For 17 crystals of space group P4/mmm, the density and formation energy were calculated with LDA in Quantum ESPRESSO. The values are given below.

```
crystal     density (g/cm³)  formation energy (eV/atom)
Nb3AlCu2               8.15                       -0.07
NbAu3                 17.13                       -0.15
Ta2PtW                19.12                       -0.29
AlCo2W                11.75                       -0.35
In2CuAgPt4            16.02                       -0.35
In2Pd8Se              11.32                       -0.43
ZrHfSiC                8.39                       -0.44
Al2NiCu                6.16                       -0.47
Li5InTeN2              3.61                       -0.55
Y6AlPbC2               5.94                       -0.58
ZrTaC2                10.67                       -0.82
V2CN                   6.33                       -0.99
KLiPb2Cl6              3.37                       -1.35
SrCaAsBr               4.32                       -1.67
Ca2Ni2O5               4.84                       -2.06
CdFeF4                 6.01                       -2.09
Ca2ZrHfO6              5.62                       -3.55
```

Density: maximum for Ta2PtW (19.12 g/cm³), minimum for KLiPb2Cl6 (3.37 g/cm³). A tendency is seen for the formation energy to be higher in crystals whose density is higher. An exception is CdFeF4: its density is higher than that of Li5InTeN2 (6.01 g/cm³ against 3.61 g/cm³), yet its formation energy is lower (-2.09 eV/atom against -0.55 eV/atom). Similar density, different formation energy: Y6AlPbC2 has 5.94 g/cm³ and -0.58 eV/atom, CdFeF4 has 6.01 g/cm³ and -2.09 eV/atom.